Computed work function and density of states near the Fermi level of films that contain zirconium

Below are the work function and density of states near the Fermi level of 17 films that contain zirconium. All values were calculated with PBEsol using CP2K. The crystal structures had been relaxed with PBE before these calculations.

| crystal | crystal structure | film | work function (eV) | DOS within 0.2 eV of the Fermi level (states/eV per atom) |
|---|---|---|---|---|
| ZrHfNiP(010) | P2_1/m | 7.2 Å | 3.80 | 0.84 |
| ZrVSi(100) | P4/nmm | 11.1 Å | 4.04 | 0.74 |
| ZrIr3(111) | Cu3Au type | 4.6 Å | 4.68 | 0.74 |
| ZrGa3(100) | I4/mmm | 7.8 Å | 4.25 | 0.67 |
| ZrTiSi4(110) | F222 | 8.6 Å | 4.10 | 0.62 |
| ZrTiSi2Ge2(110) | F222 | 8.8 Å | 4.12 | 0.61 |
| ZrHfTi2N4(11-20) | R-3m | 4.7 Å | 3.27 | 0.58 |
| ZrHf2TiSi4(100) | – | 11 Å, Ti at the surface | 4.12 | 0.57 |
| ZrHfN2(11-20) | P-6m2 | 6.3 Å | 3.77 | 0.56 |
| ZrHfSi2(100) | – | 11 Å, Zr at the surface | 3.79 | 0.52 |
| Zr3Ti2N5(100) | C2/m | 7.1 Å | 2.88 | 0.47 |
| Zr2Ta5B7(110) | – | 11 Å, Zr at the surface | 3.59 | 0.45 |
| ScZrHf2Si4(100) | – | 11 Å, Sc at the surface | 3.69 | 0.45 |
| ZrSnTe(100) | P4/nmm | 10.3 Å | 4.34 | 0.45 |
| ZrTiN2(010) | Pmmn | 6.7 Å | 2.71 | 0.38 |
| Zr2HfN3(100) | C2/m | 13.7 Å | 2.52 | 0.34 |
| Zr2TiC3(001) | Immm | 9.7 Å | 3.13 | 0.24 |

The highest density of states near the Fermi level in the table belongs to ZrHfNiP(010) (0.84 states/eV per atom), the lowest to Zr2TiC3(001) (0.24 states/eV per atom). Crystals with a higher density of states near the Fermi level mostly have a larger work function as well. Not every pair follows this. For ZrHfNiP(010), the density of states near the Fermi level is higher than for ZrSnTe(100) (0.84 states/eV per atom against 0.45 states/eV per atom), but the work function is smaller (3.80 eV against 4.34 eV).